**Minimum direct gaps of crystals that contain selenium**

This table holds calculated minimum direct gaps for 16 crystals that contain selenium. The method was rev-vdW-DF2, and the program CP2K. Structural relaxation had been carried out earlier with PBE+D3(BJ), not with the method of these calculations. The mean atomic mass in the table is not a result of the calculations. It follows directly from the chemical formula.

<table>
<tr><th>crystal</th><th>structure</th><th>mean atomic mass (u)</th><th>minimum direct gap (eV)</th></tr>
<tr><td>MoSe2</td><td>R3m</td><td>84.63</td><td>1.55</td></tr>
<tr><td>W2SeS3</td><td>Cm</td><td>90.47</td><td>1.52</td></tr>
<tr><td>W2MoSe2S4</td><td>Cm</td><td>83.31</td><td>1.44</td></tr>
<tr><td>W3MoSe2S6</td><td>Cm</td><td>83.15</td><td>1.38</td></tr>
<tr><td>W4SeS7</td><td>Pm</td><td>86.56</td><td>1.35</td></tr>
<tr><td>WMoSe4</td><td>P-3m1</td><td>99.28</td><td>1.33</td></tr>
<tr><td>HfSn3SeS7</td><td>P3m1</td><td>69.83</td><td>1.21</td></tr>
<tr><td>W3MoSe8</td><td>Imm2</td><td>106.60</td><td>1.19</td></tr>
<tr><td>HfSeS</td><td>P3m1</td><td>96.51</td><td>0.97</td></tr>
<tr><td>W3MoTe4Se4</td><td>Pmm2</td><td>122.81</td><td>0.89</td></tr>
<tr><td>Sn3Se4S2</td><td>P-3m1</td><td>81.79</td><td>0.89</td></tr>
<tr><td>Zr3Se4S2</td><td>P-3m1</td><td>72.63</td><td>0.89</td></tr>
<tr><td>Ga2In2Se3S</td><td>P3m1</td><td>79.76</td><td>0.49</td></tr>
<tr><td>ZrPtSe4</td><td>P2/c</td><td>100.36</td><td>0.43</td></tr>
<tr><td>Hf4Se7S</td><td>Cm</td><td>108.23</td><td>0.40</td></tr>
<tr><td>GeSnSe2S2</td><td>Pm</td><td>68.90</td><td>0.31</td></tr>
</table>

- No clear connection between the minimum direct gap and the mean atomic mass is apparent in these data.
- Of all entries, MoSe2 has the largest minimum direct gap (1.55 eV) and GeSnSe2S2 the smallest (0.31 eV).
- A mean minimum direct gap of 1.30 eV is found for the 7 crystals that contain tungsten, and one of 0.79 eV for the others.
- A nearly equal minimum direct gap (1.21 eV for HfSn3SeS7, 1.19 eV for W3MoSe8) does not bring an equal mean atomic mass here: the values are 69.83 u and 106.60 u.

Whether each of these crystals can actually be prepared is not established by such calculations. Some are known only as computed structures.